**Results for films that contain aluminium: electron affinity, mean nearest-neighbour distance and minimum direct gap**

The table lists electron affinity, mean nearest-neighbour distance and minimum direct gap for 10 films that contain aluminium. We compute all values with PBE in VASP 6.6.1.

```
crystal	crystal structure	film	electron affinity (eV)	mean nearest-neighbour distance (Å)	minimum direct gap (eV)
AlAuC2N4(010)	C2/m	6.3 Å	2.6	1.410	3.55
Al2O3(110)	C2/m	8.6 Å	3.2	1.771	3.25
AlP(110)	zinc blende	3.9 Å	3.8	2.300	2.44
Al4AsP3(11-20)	R3m	3.9 Å	3.7	2.320	2.26
Al2Ga2AsP3(11-20)	R3m	3.9 Å	3.7	2.323	2.10
AlInS3(10-10)	R-3	3.7 Å	4.4	2.348	1.95
AlSb(110)	zinc blende	13.2 Å	4.1	2.686	1.28
AlGa2As3(100)	Imm2	10.2 Å	4.2	2.470	1.20
VAlO4(100)	I-4m2	5.5 Å	6.6	1.773	0.85
AlGaInSb3(11-20)	P3m1	6.7 Å	4.5	2.719	0.51
```

We see a general tendency for a larger minimum direct gap to go with a smaller mean nearest-neighbour distance. Not every pair follows the pattern. For Al2Ga2AsP3(11-20) and VAlO4(100), the minimum direct gaps are 2.10 eV and 0.85 eV, so Al2Ga2AsP3(11-20) has the larger minimum direct gap, yet the mean nearest-neighbour distances are 2.323 Å and 1.773 Å, and the mean nearest-neighbour distance of Al2Ga2AsP3(11-20) is the larger one.